This table covers 15 crystals that contain oxygen. For each it gives volume per atom, band gap and density, as calculated with PBE using CP2K.

```
crystal        structure  volume per atom (Å³)  band gap (eV)  density (g/cm³)
CeSeO       half-Heusler                  22.1          0.000            5.896
LiVO3               C2/c                  16.0          2.380            2.192
Ge3SnO8             Pmmm                  10.6          0.431            6.044
ZrPtPb3O7           I4mm                  15.2          0.000            9.277
LaTi2TaO8          I-4m2                  13.4          2.523            5.624
Sr2ZrSnO6           P4/m                  14.2          2.755            5.615
LaYO3              P-6m2                  21.0          1.606            4.365
Nb3O8               Cmmm                  12.5          0.000            4.927
ScCuSeO             Pmm2                  16.4          0.194            5.144
BaTaO3          P6_3/mmc                  14.9          0.000            8.180
NiH4BrClO2            Cm                  13.7          1.206            2.827
ScBiTeO2            I4mm                  18.8          0.526            7.301
CsNa2BO3            Pmmn                  15.3          3.119            3.688
BaSrRuO4            I4mm                  15.0          0.000            6.180
Sc2TiGeO7             Cm                  13.1          4.046            3.711
```

Of these crystals, CeSeO has the largest volume per atom, at 22.1 Å³. Ge3SnO8 has the smallest volume per atom, at 10.6 Å³. In this table, the band gap does not clearly track the volume per atom.

The volumes here come from PBE. They are usually slightly larger than measured, and the densities slightly lower.